Band gap, formation energy and density of states near the Fermi level: crystals that contain strontium

We calculated the band gap, formation energy and density of states near the Fermi level of 10 crystals that contain strontium with PBE, using CP2K. The table collects the results. Mean atomic mass comes straight from the formula, not from the calculations.

| crystal | structure | band gap (eV) | formation energy (eV/atom) | mean atomic mass (u) | DOS within 0.2 eV of the Fermi level (states/eV per atom) |
|---|---|---|---|---|---|
| SrNiPt | Imma | 0.000 | -0.438 | 113.80 | 0.855 |
| SrNb3S6 | R3m | 0.000 | -0.978 | 55.87 | 0.739 |
| SrCd | CsCl type | 0.000 | -0.314 | 100.02 | 0.736 |
| BaSrInBiSe6 | F-43m | 0.000 | -0.717 | 102.26 | 0.680 |
| SrNb3O6 | R3m | 0.000 | -2.160 | 46.23 | 0.436 |
| BaSrZr2Te6 | P-6m2 | 0.000 | -1.152 | 117.30 | 0.400 |
| SrTiRuPbO6 | P4mm | 0.000 | -2.046 | 53.98 | 0.368 |
| SrTaNb2O6 | Amm2 | 0.000 | -2.275 | 55.04 | 0.338 |
| SrLi2Ga2 | I4/mmm | 0.000 | -0.299 | 48.19 | 0.322 |
| SrHfP6 | Cm | 0.000 | -0.427 | 56.49 | 0.278 |

Sorting by mean atomic mass does not bring the formation energy into any clear order.